## The work function, density of states near the Fermi level, mean nearest-neighbour distance and surface energy of films that contain silicon

The calculations cover 9 films that contain silicon. They were run with PBEsol in VASP 6.6.1. The table collects the resulting work function, density of states near the Fermi level, mean nearest-neighbour distance and surface energy.

| crystal | crystal structure | film | work function (eV) | DOS within 0.2 eV of the Fermi level (states/eV per atom) | mean nearest-neighbour distance (Å) | surface energy (J/m²) |
|---|---|---|---|---|---|---|
| YbSi(001) | Cmcm | 15.3 Å | 3.40 | 0.27 | 2.707 | 1.0 |
| LaTiSi2(100) | Pmn2_1 | 7.5 Å | 3.42 | 0.80 | 2.581 | 1.2 |
| MgIr2Si(110) | Heusler | 6.3 Å | 4.47 | 0.56 | 2.529 | 1.6 |
| TiMnSi2(100) | Pmn2_1 | 5.6 Å | 4.49 | 0.77 | 2.377 | 2.1 |
| V3Co2RuSi3(100) | Imm2 | 5.8 Å | 4.51 | 1.00 | 2.278 | 2.1 |
| Ti2CoPtSi2(010) | P2_1/m | 5.6 Å | 4.64 | 0.97 | 2.387 | 2.7 |
| CoCuSi2(010) | Pmn2_1 | 10.3 Å | 4.78 | 0.44 | 2.289 | 2.0 |
| NiPtSi2(100) | Pmn2_1 | 14.0 Å | 4.91 | 0.35 | 2.315 | 1.9 |
| VWSi4(110) | C2/m | 8.8 Å | 5.00 | 0.59 | 2.506 | 2.5 |

A larger work function usually means a higher surface energy in this table. The link is a tendency, not an exact one. An exception appears with NiPtSi2(100) and TiMnSi2(100). Of the two, NiPtSi2(100) has the larger work function: 4.91 eV versus 4.49 eV. Its surface energy, however, is lower: 1.9 J/m² versus 2.1 J/m². The largest work function in the table is that of VWSi4(110). The smallest is that of YbSi(001).